## Worked example: outward shift of the neighbours, density of states near the Fermi level and maximum shift of a host atom of point defects in crystals that contain lanthanum

The table below lists the outward shift of the neighbours, density of states near the Fermi level and maximum shift of a host atom of 9 point defects in crystals that contain lanthanum, all calculated with PBE in VASP.

| crystal | crystal structure | defect | mean outward shift of neighbours (Å) | DOS within 0.4 eV of the Fermi level (states/eV per atom) | max. shift of a host atom (Å) |
|---|---|---|---|---|---|
| LaNiBN | P4/nmm | B-on-Ni antisite, cell of 32 atoms | -0.17 | 0.4 | 0.17 |
| LaIn5Ir | P4/mmm | Ir-on-In antisite (11-fold site), cell of 28 atoms | -0.14 | 0.4 | 0.55 |
| LaPd2As2 | I4/mmm | Pd vacancy, cell of 24 atoms | -0.14 | 0.4 | 0.15 |
| LaRu2Si2 | I4/mmm | Ru vacancy, cell of 24 atoms | -0.10 | 0.6 | 0.12 |
| LaPd5 | P6/mmm | Pd vacancy (6-fold site), cell of 35 atoms | -0.08 | 0.7 | 0.16 |
| LaIn3 | Cu3Au type | In vacancy, cell of 31 atoms | -0.02 | 0.5 | 0.04 |
| La2Mg17 | P6_3/mmc | Mg-on-La antisite (18-fold site), cell of 38 atoms | 0.01 | 0.5 | 0.17 |
| LaB2C2 | P4/mbm | B-on-C antisite, cell of 30 atoms | 0.08 | 0.2 | 0.11 |
| LaLuPt2Bi2 | R3m | La-on-Pt antisite (next to 4 Bi, 1 La and 3 Lu), cell of 24 atoms | 0.17 | 0.4 | 0.27 |

The maximum shift of a host atom is largest for the Ir-on-In antisite in LaIn5Ir, at 0.55 Å, and smallest for the In vacancy in LaIn3, at 0.04 Å. In this table the outward shift of the neighbours and the maximum shift of a host atom show no clear relation to each other.